The table below gives the lattice parameter a and net spin moment per atom of 7 crystals of space group P4mm that contain platinum. All values come from PBEsol calculations carried out in VASP.

| crystal | a (Å) | net moment per atom (μB) |
|---|---|---|
| Ni3Pd2Pt3 | 3.80 | 0.4 |
| Co3Pd3Pt2 | 3.78 | 0.9 |
| MnCoNi9Pt | 3.53 | 0.9 |
| Fe3NiPtRu | 3.02 | 1.5 |
| MnFe2Pd5Pt2 | 2.74 | 1.2 |
| Fe6CoNi2Pt | 2.67 | 1.9 |
| Fe2NiPt | 2.61 | 1.6 |

Among these crystals, Fe6CoNi2Pt has the largest net spin moment per atom, 1.9 μB, and Ni3Pd2Pt3 the smallest, 0.4 μB. A larger lattice parameter a tends to go with a smaller net spin moment per atom in this table. One exception concerns Fe3NiPtRu and MnFe2Pd5Pt2: Fe3NiPtRu has the larger lattice parameter a, 3.02 Å compared with 2.74 Å, but its net spin moment per atom, 1.5 μB, is larger than the 1.2 μB of MnFe2Pd5Pt2. The 4 crystals that contain iron have a mean net spin moment per atom of 1.6 μB, the others one of 0.7 μB.